## Mean nearest-neighbour distances of crystals that contain antimony

The mean nearest-neighbour distances tabulated here were calculated for 13 crystals that contain antimony. The calculations used PBEsol and were run in Quantum ESPRESSO 7.5. Of the quantities tabulated, only the mean atomic mass is obtained from the formula rather than calculated.

| crystal | structure | mean atomic mass (u) | mean nearest-neighbour distance (Å) |
|---|---|---|---|
| MnSb | NiAs type | 88.35 | 2.690 |
| Ga5Sb3As2 | R3m | 86.37 | 2.537 |
| PdSnSb2 | R3m | 117.16 | 2.651 |
| Sb2O5 | Cmcm | 46.22 | 1.986 |
| CuPd2Sb | P3m1 | 99.54 | 2.618 |
| Ti2CoRuSb2 | R3m | 83.21 | 2.537 |
| Al4Ga2SbAs5 | P3m1 | 61.98 | 2.475 |
| Ga2InSb2P | Imm2 | 88.13 | 2.559 |
| BSb | zinc blende | 66.28 | 2.262 |
| Al3SbAs3P | Pm | 57.31 | 2.456 |
| Ga4Sb3N | P-43m | 82.27 | 2.276 |
| Ga3In2Sb5 | I-4m2 | 104.76 | 2.702 |
| InBSbN | P3m1 | 65.35 | 1.890 |

The mean nearest-neighbour distance and the mean atomic mass broadly rise together: entries whose mean nearest-neighbour distance is larger mostly have a mean atomic mass that is higher too. An exception is Al4Ga2SbAs5 compared with BSb: although the mean nearest-neighbour distance of Al4Ga2SbAs5 is larger (2.475 Å against 2.262 Å), its mean atomic mass is lower (61.98 u against 66.28 u). At 2.702 Å, the mean nearest-neighbour distance of Ga3In2Sb5 exceeds that of every other entry, and at 1.890 Å, the mean nearest-neighbour distance of InBSbN is below all the rest.